The table lists the transverse speed of sound, mean nearest-neighbour distance and estimated Vickers hardness of 9 crystals of four elements. All values were calculated with PET-MAD-S 1.6 in UPET 0.3.1.

| crystal | transverse speed of sound (km/s) | mean nearest-neighbour distance (Å) | estimated Vickers hardness (GPa) |
|---|---|---|---|
| GaIn4Sb3P2 (Cm) | 2.2 | 2.592 | 4 |
| Al2Ga2P3N (Pm) | 4.2 | 2.154 | 9 |
| Al4In2PN5 (P3m1) | 3.6 | 1.951 | 9 |
| AlInB2P4 (R3m) | 3.9 | 2.119 | 8 |
| Al2GaBN4 (I-42m) | 6.0 | 1.724 | 23 |
| In5SbAs3P (R3m) | 2.1 | 2.633 | 4 |
| AlIn4As2P3 (R3m) | 2.5 | 2.518 | 5 |
| AlGa3P2N2 (Cm) | 3.8 | 2.047 | 9 |
| Ga4SbAs2P (R3m) | 2.8 | 2.444 | 6 |

No crystal in the table has a mean nearest-neighbour distance above that of In5SbAs3P, which is 2.633 Å. No crystal has one below that of Al2GaBN4, which is 1.724 Å. Compare the mean nearest-neighbour distance with the estimated Vickers hardness. Where the mean nearest-neighbour distance is larger, the estimated Vickers hardness tends to be lower. The tendency does not hold for Al2Ga2P3N and AlInB2P4. The mean nearest-neighbour distance of Al2Ga2P3N is 2.154 Å, that of AlInB2P4 is 2.119 Å. The estimated Vickers hardness of Al2Ga2P3N is 9 GPa, that of AlInB2P4 is 8 GPa, so it is higher for Al2Ga2P3N.